The table below lists the band gap, effective electron mass and effective hole mass of 6 crystals that contain boron. All values were calculated with GLLB-SC in GPAW. These calculations did not relax the structures themselves. The structures had already been relaxed with r2SCAN+rVV10.

<table>
<tr><th>crystal</th><th>structure</th><th>band gap (eV)</th><th>electron mass (mₑ)</th><th>hole mass (mₑ)</th></tr>
<tr><td>B2Te3</td><td>R-3c</td><td>0.8</td><td>0.2</td><td>0.4</td></tr>
<tr><td>Ga5BN6</td><td>P-62m</td><td>3.4</td><td>0.3</td><td>2.0</td></tr>
<tr><td>GaB2N3</td><td>Amm2</td><td>6.0</td><td>0.6</td><td>2.4</td></tr>
<tr><td>B2Se3</td><td>R-3c</td><td>1.9</td><td>0.4</td><td>0.5</td></tr>
<tr><td>Al3B4N7</td><td>Cm</td><td>5.4</td><td>0.5</td><td>1.7</td></tr>
<tr><td>Ga2BN3</td><td>Amm2</td><td>4.2</td><td>0.4</td><td>2.7</td></tr>
</table>

Among these crystals, the effective hole mass is largest for Ga2BN3, where it reaches 2.7 mₑ. It is smallest for B2Te3, at 0.4 mₑ. There is a tendency in the table: where the band gap is larger, the effective hole mass is usually larger as well. It is a tendency, not a strict law, so some crystals may not follow it. We can see an exception when we compare GaB2N3 with Ga2BN3. GaB2N3 has the larger band gap (6.0 eV against 4.2 eV), and yet its effective hole mass of 2.4 mₑ is smaller than the 2.7 mₑ of Ga2BN3. If we pick out the 3 crystals that contain gallium, their mean effective hole mass comes to 2.4 mₑ. The others have a mean effective hole mass of 0.9 mₑ.